**Computed maximum atomic orbital moment and net spin moment per atom, crystals that contain oxygen**

VASP was used with r2SCAN+SOC to calculate the maximum atomic orbital moment and net spin moment per atom of the 12 crystals that contain oxygen tabulated below. The calculations use structures previously relaxed with a different method, PBEsol. Mean atomic masses are included for reference and are derived from the formulae, not from the calculations.

```
crystal	mean atomic mass (u)	max. orbital moment of an atom (μB)	net moment per atom (μB)
NiO (R-3m)	37.35	0.077	0.000
FeO (I4/mmm)	35.92	0.073	0.000
CeCu2BiSe2O2 (P4mm)	83.27	0.337	0.110
CuSiO3 (R3c)	27.93	0.084	0.199
NdCu2BiSe2O2 (P4mm)	83.78	0.709	0.376
VCuO2 (P6_3/mmc)	36.62	0.022	0.473
VSnO2 (R-3m)	50.41	0.033	0.473
Pr2SeO2 (P-3m1)	78.56	0.307	0.794
GdNbO4 (I4_1/a)	52.36	0.007	1.163
GdLuO3 (P3m1)	76.04	0.004	1.395
GdLuO3 (P-3m1)	76.04	0.005	1.395
Gd2CuO4 (I4/mmm)	63.15	0.011	1.980
```

As a rule, though not without exception, a larger net spin moment per atom is accompanied by a smaller maximum atomic orbital moment in this set. One counter-example is NdCu2BiSe2O2, whose net spin moment per atom of 0.376 μB is larger than the 0.000 μB of NiO. Even so, its maximum atomic orbital moment is larger, at 0.709 μB compared with 0.077 μB. Splitting the table, the 3 crystals that contain selenium average 0.451 μB in maximum atomic orbital moment, and the remainder 0.035 μB. Of the crystals listed, GdLuO3 (P3m1) has the smallest maximum atomic orbital moment (0.004 μB) and NdCu2BiSe2O2 the largest (0.709 μB).